## Computed mean nearest-neighbour distance and formation energy of crystals of space group P3m1

Calculations with PBEsol in the unnamed code gave mean nearest-neighbour distance and formation energy for 14 crystals of space group P3m1. The table collects the results.

```
crystal	mean nearest-neighbour distance (Å)	formation energy (eV/atom)
MgZrN2	2.0813	-1.389
MgTiN2	2.0172	-1.291
MgHfN2	2.0728	-1.435
YZrCu2Ru2	2.6817	-0.236
Li2BrCl	2.3905	-1.760
In2CuAg	2.7190	0.146
Mg4Hg2Te3Se3	2.6517	-0.725
HfTiTa2Nb2C6	2.2128	-0.784
Cd5HgSe6	2.6357	-0.505
RuMoN2	2.0720	-0.013
Si5Ge5C2	2.1763	0.384
Ca3SiSe	2.9441	-0.828
B3SbAsN	1.8611	0.406
Co9Pd5	2.4932	0.088
```

In this table the formation energy and the mean nearest-neighbour distance show no clear relation. One element moves down its group in MgTiN2 −1.291 eV/atom, MgZrN2 −1.389 eV/atom, MgHfN2 −1.435 eV/atom. The formation energy declines at every step.